Here are 15 crystals that contain selenium with their elastic constant C33, volume per atom and elastic constant C13. The values come from PET-OMAD-S calculations run in UPET 0.3.1.

| crystal | C33 (GPa) | volume per atom (Å³) | C13 (GPa) |
|---|---|---|---|
| MgZnCdSe3 (P3m1) | 89.76 | 25.512 | 35.0 |
| BPSe4 (I-4) | 44.58 | 22.160 | 26.8 |
| Hg4Te3Se (R3m) | 68.00 | 33.170 | 30.3 |
| CdPb2SeS2 (P-3m1) | 87.03 | 24.361 | 47.3 |
| AlInCdSe4 (I-4) | 46.81 | 26.474 | 25.1 |
| Cd5Se4S (I-4m2) | 64.03 | 27.429 | 47.1 |
| ZnSn2Se3 (P-3m1) | 99.33 | 23.364 | 47.3 |
| Mg8Te3Se4S (R-3m) | 104.87 | 21.934 | 35.8 |
| Mg2AlCuSe4 (I-42m) | 74.75 | 23.620 | 47.7 |
| Ti2WMoSe2S2 (P3m1) | 318.78 | 15.012 | 125.0 |
| ZnPbTeSe (P3m1) | 43.03 | 31.552 | 14.1 |
| BaSe3 (P-42_1m) | 49.93 | 27.123 | 20.6 |
| ZnCdSe2 (P3m1) | 102.75 | 25.191 | 38.3 |
| MgPb2SeS2 (I4/mmm) | 110.28 | 24.060 | 19.9 |
| Be3Cd3Se2S4 (P3m1) | 153.83 | 20.134 | 45.0 |

The volume per atom and the elastic constant C33 tend to move in opposite directions here. Where the volume per atom is larger, the elastic constant C33 is usually lower. One exception is MgZnCdSe3 compared with BPSe4: the volume per atom of MgZnCdSe3 is larger (25.512 Å³ against 22.160 Å³), but its elastic constant C33 is higher, at 89.76 GPa against 44.58 GPa. At the top end for volume per atom is Hg4Te3Se with 33.170 Å³. At the bottom is Ti2WMoSe2S2 with 15.012 Å³.